**Minimum direct gap and mean nearest-neighbour distance for a set of films with (001) faces**

This table contains 7 films with (001) faces together with their minimum direct gap and mean nearest-neighbour distance, each calculated with SCAN as implemented in VASP 6.6.1.

```
crystal        crystal structure                    film  minimum direct gap (eV)  mean nearest-neighbour distance (Å)
MgO(001)               rock salt                   6.4 Å                      4.1                               2.0824
MgS(001)               rock salt                  10.4 Å                      4.0                               2.5473
PbSe(001)              rock salt                  12.4 Å                      1.2                               2.8613
Mg2PbSe3(001)                  –  9 Å, Mg at the surface                      1.2                               2.8432
Ge2PbSe3(001)                  –  9 Å, Ge at the surface                      0.7                               2.8267
SnSe(001)              rock salt                   9.0 Å                      0.4                               2.8935
Sn2PbSe3(001)                  –  9 Å, Sn at the surface                      0.4                               2.9354
```

Among the listed crystals, the mean nearest-neighbour distance is largest for Sn2PbSe3(001) (2.9354 Å) and smallest for MgO(001) (2.0824 Å). The mean nearest-neighbour distance tends to decrease as the minimum direct gap increases: crystals whose minimum direct gap is larger mostly have a smaller mean nearest-neighbour distance. An exception is PbSe(001): its minimum direct gap is larger than that of Ge2PbSe3(001) (1.2 eV against 0.7 eV), yet its mean nearest-neighbour distance is larger (2.8613 Å against 2.8267 Å).